Band gaps in crystals that contain cadmium

This table covers 12 crystals that contain cadmium. Its columns hold the band gaps, which we obtain from B3LYP calculations in VASP. The structures come from an earlier relaxation with r2SCAN. Unlike the other columns, the mean atomic mass is not a calculated result but follows from the formula.

| crystal | mean atomic mass (u) | band gap (eV) |
|---|---|---|
| HgCdTe2 (Pmc2_1) | 142.1 | 0.945 |
| HgCdTe2 (P3m1) | 142.1 | 0.807 |
| Mg2ZnCd2HgTe6 (C2) | 108.8 | 1.966 |
| ZnCdTe2 (Pmc2_1) | 108.2 | 2.077 |
| ZnCdTe2 (P3m1) | 108.2 | 1.850 |
| MgCdTe2 (Pmc2_1) | 98.0 | 2.690 |
| MgCdTe2 (P3m1) | 98.0 | 2.458 |
| Cd8TeSe3S4 (P3m1) | 87.0 | 1.054 |
| CdS (P6_3mc) | 72.2 | 2.472 |
| SrCdPF (P4/nmm) | 62.5 | 2.514 |
| Zn3CdS4 (P-4m2) | 54.6 | 3.151 |
| Mg4CdO5 (I-4m2) | 29.0 | 3.754 |

We find the largest band gap for Mg4CdO5, at 3.754 eV, and the smallest band gap for HgCdTe2 (P3m1), at 0.807 eV. Crystals with a higher mean atomic mass mostly have a smaller band gap. The tendency fails for ZnCdTe2 (Pmc2_1) against Cd8TeSe3S4: the mean atomic mass of ZnCdTe2 (Pmc2_1) is higher (108.2 u versus 87.0 u), and still its band gap is larger (2.077 eV versus 1.054 eV). Likewise, MgCdTe2 (Pmc2_1) has a higher mean atomic mass than CdS (98.0 u against 72.2 u), and still its band gap of 2.690 eV is larger than the 2.472 eV we compute for CdS. On average, the band gap is 1.731 eV for the 8 crystals that contain tellurium and 2.973 eV for the others.